# Crystals that contain nickel and their degree of spin polarisation near the Fermi level, maximum atomic spin moment and formation energy

Listed here are 7 crystals that contain nickel with their degree of spin polarisation near the Fermi level, maximum atomic spin moment and formation energy, calculated with PBEsol in ABINIT. The mean atomic mass needs no calculation. It follows from the formula.

```
crystal	degree of spin polarisation (%)	mean atomic mass (u)	max. spin moment of an atom (μB)	formation energy (eV/atom)
Mn2GaNiN (P4/mmm)	1	50.5	1.6	-0.37
Ni3Pd (Fm-3m)	60	70.6	0.6	0.14
MnNi2Sn (Heusler)	28	72.8	3.4	-0.17
Mn4Al5Ni (P4/mmm)	33	41.3	2.2	-0.33
Fe2Ni (antifluorite)	74	56.8	2.8	0.54
NiCl (rock salt)	80	47.1	0.9	-0.01
FeNi (R-3m)	47	57.3	2.5	0.01
```

- NiCl has the highest degree of spin polarisation near the Fermi level, at 80 %, and Mn2GaNiN the lowest, at 1 %.
- The formation energy and the degree of spin polarisation near the Fermi level tend to rise together.
- The tendency does not hold for Ni3Pd and NiCl. Although the formation energy of Ni3Pd is higher (0.14 eV/atom against −0.01 eV/atom), its degree of spin polarisation near the Fermi level is lower (60 % against 80 %).
- For the 3 crystals that contain manganese, the mean degree of spin polarisation near the Fermi level is 21 %, against 65 % for the rest.